**Computed change in volume per atom, maximum atomic spin moment and gap between filled and empty levels, point defects in crystals that contain oxygen**

I used the unnamed code with r2SCAN0 to calculate the change in volume per atom, maximum atomic spin moment and gap between filled and empty levels of the 11 point defects in crystals that contain oxygen in this table.

| crystal | crystal structure | defect | change in volume (%) | max. spin moment of an atom (μB) | gap between filled and empty levels (eV) |
|---|---|---|---|---|---|
| InGaZnO4 | R3m | Cr-doped, cell of 28 atoms | −2.308 | 2.694 | 4.4 |
| Ga2O3 | C2/m | Be-doped, cell of 40 atoms | −1.496 | 0.836 | 3.7 |
| WO3 | P4/ncc | Rh-doped, cell of 32 atoms | −0.899 | 1.092 | 1.5 |
| YGaO3 | Pnma | Zn-doped, cell of 40 atoms | 0.567 | 0.212 | 1.6 |
| ZrSiO4 | I4_1/amd | C-doped, cell of 36 atoms | 1.346 | 0.941 | 4.1 |
| Ca2PtO4 | Pbam | F-doped, cell of 28 atoms | 1.574 | 0.551 | 3.3 |
| Na3InP2O8 | C2/m | Ge-doped, cell of 56 atoms | 1.650 | 0.795 | 3.7 |
| Sc2O3 | C2/m | P-doped, cell of 45 atoms | 2.984 | 0.446 | 2.5 |
| NbGaO4 | C2/m | Pb-doped, cell of 36 atoms | 4.566 | 0.213 | 2.1 |
| Bi2SiO5 | Cmc2_1 | Sb-doped, cell of 32 atoms | 6.398 | 0.200 | 2.4 |
| Ba3V2O8 | R-3m | 12.5% P | 15.892 | 0.442 | 2.1 |

Of all entries, Ba3V2O8 with 12.5% P comes out with the largest change in volume per atom (15.892 %). The smallest change in volume per atom is that of Cr-doped InGaZnO4, at −2.308 %. Sorting by maximum atomic spin moment roughly reverses the order by change in volume per atom, since larger maximum atomic spin moments tend to come with smaller changes in volume per atom. One pair that does not fit is Ge-doped Na3InP2O8 (maximum atomic spin moment 0.795 μB, change in volume per atom 1.650 %) and Zn-doped YGaO3 (maximum atomic spin moment 0.212 μB, change in volume per atom 0.567 %). The maximum atomic spin moment of Ge-doped Na3InP2O8 is larger, and still its change in volume per atom is larger. The maximum atomic spin moment is almost equal for P-doped Sc2O3 and Ba3V2O8 with 12.5% P, 0.446 μB against 0.442 μB, yet the change in volume per atom differs clearly, 2.984 % against 15.892 %.